Calculated values: band gap and effective electron mass of crystals that contain oxygen

The table lists the calculated band gap and effective electron mass of 8 crystals that contain oxygen, obtained with LAK in VASP. All crystal structures were relaxed beforehand with r2SCAN. The mean atomic mass is not computed but derived from the chemical formula.

| crystal | band gap (eV) | mean atomic mass (u) | electron mass (mₑ) |
|---|---|---|---|
| AlAsO4 (P3_121) | 5.0 | 27.65 | 0.5 |
| Sr2OF2 (Cmmm) | 3.1 | 45.85 | 0.5 |
| Li2TaNbO6 (Pmm2) | 3.2 | 38.37 | 0.6 |
| HfSiO4 (P-6m2) | 4.8 | 45.10 | 0.6 |
| NaLaZr2O6 (Pmma) | 4.4 | 44.03 | 0.8 |
| CrMoO6 (Amm2) | 1.8 | 30.49 | 1.0 |
| BaSrZrTiO6 (Pmm2) | 2.9 | 46.00 | 2.2 |
| BaSrZrTiO6 (Pm) | 3.0 | 46.00 | 2.4 |

The band gap ranges from 1.8 eV for CrMoO6 to 5.0 eV for AlAsO4. Crystals with a larger effective electron mass tend to have a smaller band gap. Compared with Sr2OF2, HfSiO4 has the larger effective electron mass (0.6 mₑ against 0.5 mₑ), yet its band gap is larger, at 4.8 eV against 3.1 eV.